We calculate the work function and maximum atomic spin moment of 8 films that contain lanthanum with PBEsol in VASP, and the table below gives the results.

```
crystal           crystal structure                    film  work function (eV)  max. spin moment of an atom (μB)
LaMn2Si2(101)                I4/mmm                   3.7 Å               4.723                             2.906
LaMnSi2(001)                   Cmcm                   6.0 Å               3.620                             2.827
La2Co2Se2O3(100)             I4/mmm                   6.0 Å               3.362                             2.082
LaFe2BiP(101)                     –  7 Å, Bi at the surface               4.344                             1.977
La2CoCuO6(11-20)                R-3                  10.9 Å               5.454                             1.562
LaFeSi(100)                  P4/nmm                   6.1 Å               2.708                             1.336
LaCeMg2(110)                Heusler                   5.4 Å               3.470                             0.719
LaCo2As2(101)                I4/mmm                   7.5 Å               4.345                             0.000
```

We find no clear link between work function and maximum atomic spin moment here.